**Calculation of mean nearest-neighbour distance and density of states near the Fermi level for crystals that contain germanium**

The mean nearest-neighbour distance and density of states near the Fermi level of 12 crystals that contain germanium were obtained from rev-vdW-DF2 calculations performed with CP2K 2026.2 and are collected in the table.

\begin{tabular}{lrr}
\hline
crystal & mean nearest-neighbour distance (Å) & DOS within 0.2 eV of the Fermi level (states/eV per atom) \\
\hline
Si5Ge2C3 (P3m1) & 2.0038 & 0.2 \\
GeSn2C (P-4m2) & 2.4035 & 0.1 \\
Pt2SiGe (Pmc2\_1) & 2.4507 & 0.2 \\
Ge5Sn (Imm2) & 2.5319 & 0.1 \\
Pd2Ge (P6\_3/mmc) & 2.6131 & 0.6 \\
SrPtGe3 (I4mm) & 2.6953 & 0.3 \\
LaAlGe (I4\_1md) & 2.7558 & 0.2 \\
GeSnTeSe (P-6m2) & 2.7884 & 0.1 \\
NbGeSb (P4/nmm) & 2.7895 & 0.3 \\
NbGe2AsTe5 (P3m1) & 2.8392 & 0.5 \\
BaGe2 (CdI2 type) & 2.8850 & 0.1 \\
GeSnPb8 (R3m) & 2.9414 & 0.3 \\
\hline
\end{tabular}

The mean nearest-neighbour distance ranges from 2.0038 Å for Si5Ge2C3 to 2.9414 Å for GeSnPb8. No systematic dependence of the density of states near the Fermi level on the mean nearest-neighbour distance can be discerned from these data.